The table lists the elastic constant C11, Young's modulus, density of states near the Fermi level and elastic constant C44 of 11 crystals that contain cadmium, calculated with PBE in VASP.

```
crystal                    C11 (GPa)  Young's modulus (GPa)  DOS within 0.2 eV of the Fermi level (states/eV per atom)  C44 (GPa)
Cd2SnSeS2 (P3m1)                  67                     28                                                       0.12         14
Cd3TeSe2 (P-3m1)                  84                     62                                                       0.23         28
CdHgS2 (P4/mmm)                  105                     65                                                       0.26         27
CdAg (CsCl type)                  77                     46                                                       0.27         45
MgCd (WC type)                    55                     39                                                       0.33         17
MgCd3 (P-6m2)                     51                     25                                                       0.36          9
GaCd3C (Pm-3m)                    75                     34                                                       0.37         12
TaCd3 (Cu3Au type)               143                    123                                                       0.39         61
TaCdO3 (cubic perovskite)        370                    161                                                       0.39         33
TaCdSe2 (P-6m2)                  107                     48                                                       0.61          6
ScCd (CsCl type)                  86                     85                                                       1.07         57
```

With 161 GPa, TaCdO3 has the highest Young's modulus of all, while the Young's modulus of MgCd3, 25 GPa, is the lowest in the table. On the whole, a higher Young's modulus goes with a higher elastic constant C11.

The tendency does not hold for ScCd and TaCdSe2. Although ScCd has a higher Young's modulus (85 GPa, compared with 48 GPa), its elastic constant C11 is lower: 86 GPa against 107 GPa. Taking the 3 crystals that contain tantalum as a group, their mean Young's modulus is 111 GPa, against 48 GPa for all others.